The table below lists the defect formation energy and density of states near the Fermi level of 10 point defects in crystals that contain carbon, as calculated with PBEsol in Quantum ESPRESSO 7.5.

\begin{tabular}{lrrrr}
\hline
crystal & crystal structure & defect & defect formation energy (eV) & DOS within 0.4 eV of the Fermi level (states/eV per atom) \\
\hline
ZrNbCN & P4/mmm & C vacancy, +3.6\% biaxial strain in the (001) plane, cell of 31 atoms & 0.005 & 0.4 \\
ZrWC2 & R-3m & C vacancy, cell of 27 atoms & 0.292 & 0.3 \\
Ta2Nb4C3 & C2/m & Ta-on-Nb antisite (site 1 of 2), cell of 27 atoms & -0.164 & 0.4 \\
Si9GeC2 & Pm & Ge-on-C antisite (site 2 of 2), cell of 24 atoms & 0.495 & 0.1 \\
Ge7C & P-43m & Ge vacancy (next to 4 Ge), cell of 31 atoms & 1.290 & 0.3 \\
TiWCS & P-6m2 & W vacancy, cell of 31 atoms & 0.187 & 0.4 \\
HfTiCN & P4/mmm & Hf vacancy, −1\% biaxial strain in the (001) plane, cell of 31 atoms & 5.382 & 0.2 \\
Ti2CO & R-3m & Ti vacancy, cell of 27 atoms & 3.441 & 0.3 \\
Nb3CN2 & P-6m2 & N-on-C antisite, cell of 24 atoms & -2.242 & 0.3 \\
ZrHf2CN2 & Imm2 & Hf vacancy (site 1 of 2), cell of 29 atoms & 4.651 & 0.2 \\
\hline
\end{tabular}

If the crystals are compared pairwise, the one with the higher density of states near the Fermi level mostly has the lower defect formation energy. Exceptions do occur. For the W vacancy in TiWCS, a density of states near the Fermi level of 0.4 states/eV per atom is found together with a defect formation energy of 0.187 eV, and for the N-on-C antisite in Nb3CN2, a density of states near the Fermi level of 0.3 states/eV per atom together with a defect formation energy of -2.242 eV. Thus the W vacancy in TiWCS has the higher density of states near the Fermi level, but its defect formation energy is higher. The 3 crystals that contain niobium have a mean defect formation energy of -0.800 eV, whereas the mean for the others is 2.248 eV. Of the crystals listed, the Hf vacancy in HfTiCN has the highest defect formation energy (5.382 eV), while the N-on-C antisite in Nb3CN2 has the lowest defect formation energy (-2.242 eV). The defects considered carry no charge, and the atoms added or removed are exchanged with the pure elements.